The minimum optical phonon frequency, elastic constant C12, elastic constant C44 and minimum direct gap of 9 crystals that contain iodine are given below. Each value is a calculated result. The calculations used PBE+D3(BJ) in VASP 6.6.1.

| crystal | min. optical phonon at Γ (cm⁻¹) | C12 (GPa) | C44 (GPa) | minimum direct gap (eV) |
|---|---|---|---|---|
| GaSbI3Cl3 (P3) | 46.0 | 10.06 | 3 | 1.8 |
| InSbI3Cl3 (P3) | 48.6 | 10.13 | 3 | 2.0 |
| BiSbI6 (P312) | 34.0 | 8.06 | 4 | 1.8 |
| Ag4I3Cl (P3m1) | 18.1 | 23.10 | 6 | 1.1 |
| Sn2I3Br (P3m1) | 15.7 | 10.68 | 6 | 1.7 |
| LuTlPI (R3m) | 47.6 | 16.89 | 9 | 2.3 |
| Bi2Te2ICl (P3m1) | 20.0 | 17.69 | 11 | 1.0 |
| YIO (P4/nmm) | 55.2 | 29.25 | 14 | 3.6 |
| LaIO (P4/nmm) | 64.7 | 27.81 | 18 | 3.2 |

- Consider the 3 crystals that contain antimony. On average their elastic constant C44 is 3 GPa. The other crystals average 11 GPa.
- Crystals with a higher elastic constant C12 mostly have a higher elastic constant C44 as well. This is a tendency, not a strict rule.
- InSbI3Cl3 and BiSbI6 go against this tendency. InSbI3Cl3 has the higher elastic constant C12, 10.13 GPa against 8.06 GPa. Yet its elastic constant C44 is lower, 3 GPa against 4 GPa.

Not all of these crystals are known to be makeable. Calculations like these cannot decide that. Some exist only on paper.